## Table of shear modulus, density, mean nearest-neighbour distance and bulk modulus for elemental crystals

The table lists 6 elemental crystals. For each, it gives the shear modulus, density, mean nearest-neighbour distance and bulk modulus. The values were calculated with vdW-DF in SIESTA.

```
crystal  structure  shear modulus (GPa)  density (g/cm³)  mean nearest-neighbour distance (Å)  bulk modulus (GPa)
Na             bcc                  4.1             1.02                                 3.64                9.11
Ti             fcc                 34.1             4.46                                 2.93              105.41
Cu             fcc                 32.4             8.43                                 2.61              126.31
Co             fcc                 80.0             8.59                                 2.53              179.81
Pd             fcc                 28.4            10.87                                 2.84              129.56
Pt             fcc                 36.0            19.70                                 2.85              205.67
```

The highest shear modulus belonged to Co. It came to 80.0 GPa. The lowest belonged to Na, at 4.1 GPa. Shear modulus and bulk modulus tended to rise together. A higher shear modulus usually came with a higher bulk modulus. Ti went against this. Its shear modulus was higher than that of Pd (34.1 GPa against 28.4 GPa). Yet its bulk modulus was lower: 105.41 GPa against 129.56 GPa.